**Table of band gaps for crystals that contain lead**

For 9 crystals that contain lead I calculated the band gaps with WC, running the calculations in Quantum ESPRESSO. The table lists the results. Before these calculations, the crystal structures were relaxed with r2SCAN. The mean atomic mass follows from the chemical formula alone, so it is not a computed result.

```
crystal,structure,band gap (eV),mean atomic mass (u)
PbTiO3,I4/m,2.3,61
ZrTiPb2O6,P4/mmm,1.7,65
HfTi2Pb3O9,P-3m1,2.1,69
LaNbPb2O6,Pmm2,1.8,74
Pd2PbO3,Cmmm,0.0,78
PbO2,Pbcn,0.0,80
FeCo2Pb,Heusler,0.0,95
CdPb2S3,Immm,0.5,104
Pb8TeSe7,C2/m,0.2,146
```

The 3 crystals that contain titanium have a mean band gap of 2.0 eV, the others one of 0.4 eV. On the whole, a higher mean atomic mass goes with a smaller band gap in this table. CdPb2S3 has a higher mean atomic mass than Pd2PbO3 (104 u against 78 u), yet its band gap is larger (0.5 eV against 0.0 eV). Pb8TeSe7 and PbO2 also go against the tendency. Pb8TeSe7 has the higher mean atomic mass (146 u against 80 u), yet its band gap of 0.2 eV is larger than that of PbO2, which is 0.0 eV.